For this exercise we took 6 crystals of space group Fdd2 and calculated their band gaps with PBEsol, using GPAW. The results are in the table. Before these calculations, the crystal structures had been relaxed with PBE. Note for beginners: the mean atomic mass was obtained from the chemical formula alone, not from the calculations.

```
crystal,band gap (eV),mean atomic mass (u)
ZrSiGe,0.000,64
NaBiS2,1.138,74
CoAg,0.000,83
Au2O3,0.801,88
In2TeS,0.934,97
WSb2,0.000,142
```

In this set of crystals, the mean atomic mass told us little about the band gap. We saw no clear pattern between them.